# Computed effective electron mass, minimum direct gap and effective hole mass in a set of crystals that contain aluminium

Listed here are 13 crystals that contain aluminium together with their effective electron mass, minimum direct gap and effective hole mass. The values were computed with PBEsol in CP2K 2026.2.

```
crystal     structure  electron mass (mₑ)  minimum direct gap (eV)  hole mass (mₑ)
Al2SbAs         P-4m2                0.11                    0.679           0.174
Al5SbAs4          R3m                0.10                    0.605           0.254
AlGa5P6            Cm                0.19                    1.356           0.275
Sc3Al2N5         C2/m                0.31                    1.435           0.415
Sc2AlIn3N6       Pmm2                0.14                    1.093           0.471
ScAl2GaN4        P2/m                0.30                    1.770           0.545
Al7GaN8            Cm                0.37                    3.904           0.667
La2ScAlO6      P4/mmm                0.44                    2.689           0.742
MgAl4HgO8       F-43m                0.28                    2.388           0.869
BaTiAl2O6       I-42m                1.38                    1.768           1.079
ScAl2InO6       P-3m1                0.44                    3.056           1.540
TiNbAlO6       P4_2nm                1.25                    1.813           1.923
ZnAlInO4          R3m                0.25                    1.724           2.199
```

A larger minimum direct gap mostly goes together with a larger effective electron mass in this table. Compared with BaTiAl2O6, Al7GaN8 has a larger minimum direct gap, 3.904 eV against 1.768 eV. Its effective electron mass, however, is smaller: 0.37 mₑ against 1.38 mₑ. The largest effective electron mass in the table is that of BaTiAl2O6, at 1.38 mₑ, and the smallest is that of Al5SbAs4, at 0.10 mₑ. For the 6 entries that contain oxygen, the mean effective electron mass comes to 0.67 mₑ. The rest of the table averages 0.22 mₑ. Although ScAl2GaN4 and BaTiAl2O6 are close in minimum direct gap, at 1.770 eV and 1.768 eV, their effective electron mass is 0.30 mₑ and 1.38 mₑ respectively.